Crystals of three elements and their bulk modulus, Young's modulus, Debye temperature and Poisson's ratio

For this table we took 17 crystals of three elements and ran MACE-MPA-0 calculations in MACE to get their bulk modulus, Young's modulus, Debye temperature and Poisson's ratio.

```
crystal	structure	bulk modulus (GPa)	Young's modulus (GPa)	elastic Debye temperature (K)	Poisson's ratio
Sr3CaMg8	P3m1	25.64	40	283.7	0.238
ScNbO4	P2/c	156.38	163	530.0	0.326
Ni2Cu3Ag	Amm2	137.76	145	351.1	0.325
Fe4Co3Pd	Cmmm	192.83	206	435.6	0.322
Ta3As2P	Imm2	202.21	309	416.0	0.245
HfWSi4	F222	186.85	279	476.7	0.251
Ta3Co2Cu	P4/mmm	181.34	143	267.8	0.368
Si3Ge3N8	R-3m	246.91	483	971.0	0.174
NaNbO3	cubic perovskite	175.16	239	665.8	0.273
MnCuHg2	P4/mmm	83.18	57	167.4	0.386
ZrTiSi2	P2_1/m	149.83	233	566.0	0.241
Mg2CdPb	Pmm2	35.75	22	129.3	0.399
BaEuO2	P4/mmm	74.28	113	316.8	0.245
Fe3NiPt	P2/c	168.22	118	284.1	0.383
WSiGe	Ibam	234.09	398	523.4	0.217
HfMoN2	P-3m1	259.99	303	478.8	0.306
Ni2PdPt	Pmmm	198.67	213	349.4	0.321
```

We saw Debye temperature follow Young's modulus in the main, so that a higher Young's modulus usually went with a higher Debye temperature. One exception was Ta3As2P against ScNbO4. Ta3As2P had the higher Young's modulus (309 GPa against 163 GPa), yet its Debye temperature was lower, 416.0 K against 530.0 K. WSiGe and NaNbO3 broke the pattern too: WSiGe had the higher Young's modulus, 398 GPa against 239 GPa, yet its Debye temperature was lower, 523.4 K against 665.8 K. When we split the table, the 4 crystals that contain silicon averaged a Debye temperature of 634.3 K and the rest one of 359.7 K.